The following table gives the Fermi velocities of 8 crystals that contain zinc, as calculated with LDA in FLEUR. The calculations used structures that had previously been relaxed with PBE. The column for the mean atomic mass was determined by the formula of each compound, not by the calculations.

```
crystal            mean atomic mass (u)  mean Fermi velocity (×10⁵ m/s)
ZnAl (CsCl type)                   46.2                            17.0
ZnAl (R-3m)                        46.2                            13.9
MnZn (CsCl type)                   60.2                             2.5
MgZnSe2 (P4/mmm)                   61.9                             3.4
ZnGa2 (P4/mmm)                     68.3                            11.4
ZrZn3 (Fm-3m)                      71.8                             5.1
ZnTe (NiAs type)                   96.5                             5.2
Zn2CuAu (Heusler)                  97.8                            13.6
```

The Fermi velocity ranged from 2.5 ×10⁵ m/s for MnZn to 17.0 ×10⁵ m/s for ZnAl (CsCl type). Ordering the crystals by Fermi velocity did not bring their mean atomic mass into any evident pattern.